# Table of lattice parameter a, longitudinal speed of sound and shear modulus for crystals of space group P-43m

Listed here are 11 crystals of space group P-43m together with their lattice parameter a, longitudinal speed of sound and shear modulus, which were obtained from AM05 calculations in SIESTA. As for the mean atomic mass, it is fixed by the formula and does not depend on the calculations.

| crystal | a (Å) | longitudinal speed of sound (km/s) | shear modulus (GPa) | mean atomic mass (u) |
|---|---|---|---|---|
| GaB3P4 | 4.788 | 9.16 | 111.97 | 28 |
| CuAg3Br4 | 6.082 | 2.76 | 4.05 | 88 |
| NbCu3S4 | 5.475 | 4.32 | 26.88 | 51 |
| NbCu3Te4 | 5.937 | 3.10 | 22.02 | 99 |
| GaIn3P4 | 5.804 | 5.03 | 35.95 | 67 |
| NbCu3Se4 | 5.659 | 3.43 | 22.31 | 75 |
| Mg3ZnSe4 | 5.905 | 4.54 | 18.32 | 57 |
| Hg3PbS4 | 6.034 | 3.27 | 11.00 | 117 |
| AlB3P4 | 4.807 | 9.95 | 102.04 | 23 |
| ZnCd3Se4 | 5.975 | 3.82 | 17.29 | 90 |
| Cu3AgBr4 | 5.798 | 3.05 | 4.84 | 77 |

Among these crystals, GaB3P4 has the highest shear modulus, 111.97 GPa, and CuAg3Br4 the lowest shear modulus, 4.05 GPa. Crystals with a higher shear modulus tend to have a higher longitudinal speed of sound as well.

One deviation concerns NbCu3Te4 and ZnCd3Se4, where the shear modulus is higher for NbCu3Te4 (22.02 GPa, compared with 17.29 GPa for ZnCd3Se4) but the longitudinal speed of sound of NbCu3Te4 (3.10 km/s) is lower than that of ZnCd3Se4 (3.82 km/s). In NbCu3S4 26.88 GPa, NbCu3Se4 22.31 GPa, NbCu3Te4 22.02 GPa, only one element changes, moving down its group, and the shear modulus goes down with each step.